Calculated formation energies for crystals of space group I4mm

I calculated the formation energies for 10 crystals of space group I4mm with PET-OMat-S, using UPET 0.3.1, and put the results in the table below. The mean atomic mass column comes straight from the formula, not from the calculations.

```
crystal       mean atomic mass (u)  formation energy (eV/atom)
Sr4Sn2BiSbP4                    87                     -0.7149
SrPd2BiP                       108                     -0.6444
ZrHfAl6                         54                     -0.4281
TiNbAl2Ru                       59                     -0.4016
Ni6SiS2                         49                     -0.3721
CdHgSn2PbS5                     92                     -0.3651
Ni6SiSe2                        60                     -0.3194
Ni6SiTe2                        71                     -0.2805
TaNbSe5                         96                     -0.2547
Ni6SbTe2                        81                     -0.1635
```

Comparing the mean atomic mass with the formation energy across the table, there is no clear pattern. Look at Ni6SiS2 -0.3721 eV/atom, Ni6SiSe2 -0.3194 eV/atom, Ni6SiTe2 -0.2805 eV/atom: one element changes down a group, and the formation energy increases every time. Averaged over the 4 crystals that contain nickel, the formation energy is -0.2839 eV/atom, compared with -0.4681 eV/atom for the others.